## Table of effective electron mass and mean nearest-neighbour distance for crystals that contain selenium

The table below holds effective electron mass and mean nearest-neighbour distance for 7 crystals that contain selenium. All values were calculated with r2SCAN+D3(BJ) using VASP.

```
crystal            electron mass (mₑ)  mean nearest-neighbour distance (Å)
GaIn7Te4Se4 (Pm)                0.114                                2.682
GaInSeS (R3m)                   0.156                                2.490
In4TeSeS2 (Cm)                  0.161                                2.583
AgBiP2Se6 (R-3)                 0.254                                2.323
InSbSe (Pm)                     0.360                                2.702
HfSnSe2S2 (P-3m1)               0.425                                2.617
MoSeS (P-3m1)                   0.588                                2.445
```

The table gives no clear link between effective electron mass and mean nearest-neighbour distance.